Comparing volume per atom and density of states near the Fermi level among crystals that contain lead

For 19 crystals that contain lead, the volume per atom and density of states near the Fermi level were computed with PBEsol. The program used was GPAW 26.7.0. The table summarises the results.

<table>
<tr><th>crystal</th><th>structure</th><th>volume per atom (Å³)</th><th>DOS within 0.2 eV of the Fermi level (states/eV per atom)</th></tr>
<tr><td>Li2MgPb</td><td>Heusler</td><td>19.1</td><td>0.245</td></tr>
<tr><td>Ge3Pb4C</td><td>Amm2</td><td>27.9</td><td>0.267</td></tr>
<tr><td>TiPbS3</td><td>cubic perovskite</td><td>20.8</td><td>0.322</td></tr>
<tr><td>Li2CdSnPb2</td><td>R3m</td><td>23.4</td><td>0.332</td></tr>
<tr><td>SrHfNbPbO6</td><td>F-43m</td><td>13.5</td><td>0.336</td></tr>
<tr><td>RhPb</td><td>P6/mmm</td><td>20.6</td><td>0.362</td></tr>
<tr><td>PtSnPb4C4</td><td>P3m1</td><td>19.1</td><td>0.433</td></tr>
<tr><td>Pt2SiPb</td><td>Pmc2_1</td><td>19.4</td><td>0.435</td></tr>
<tr><td>Ga4Pb</td><td>P4/nbm</td><td>21.5</td><td>0.449</td></tr>
<tr><td>GePb6C</td><td>Pm</td><td>27.5</td><td>0.451</td></tr>
<tr><td>SnPb</td><td>P3m1</td><td>30.7</td><td>0.452</td></tr>
<tr><td>NiPb2TeSe2</td><td>P3m1</td><td>23.9</td><td>0.523</td></tr>
<tr><td>PbBi</td><td>WC type</td><td>30.0</td><td>0.547</td></tr>
<tr><td>TaMnSi2Pb2</td><td>C2/m</td><td>19.0</td><td>0.596</td></tr>
<tr><td>CuPbTe2</td><td>P4/mmm</td><td>26.8</td><td>0.615</td></tr>
<tr><td>HfMnSi2Pb2</td><td>C2/m</td><td>20.0</td><td>0.622</td></tr>
<tr><td>ScPb3B3</td><td>R3m</td><td>22.6</td><td>0.622</td></tr>
<tr><td>RuPbAs2</td><td>R3m</td><td>24.9</td><td>0.810</td></tr>
<tr><td>Sc3Pb</td><td>I4/mmm</td><td>22.8</td><td>1.407</td></tr>
</table>

Of the crystals in the table, SnPb has the largest volume per atom, 30.7 Å³, and SrHfNbPbO6 has the smallest, 13.5 Å³. The density of states near the Fermi level does not follow the volume per atom in any clear way here. For ScPb3B3 the volume per atom is 22.6 Å³ and for Sc3Pb it is 22.8 Å³, almost the same value. The density of states near the Fermi level, on the other hand, is 0.622 states/eV per atom for ScPb3B3 and 1.407 states/eV per atom for Sc3Pb.

Whether all of these crystals can be made is a question that calculations of this kind do not answer. Some of them exist only on paper.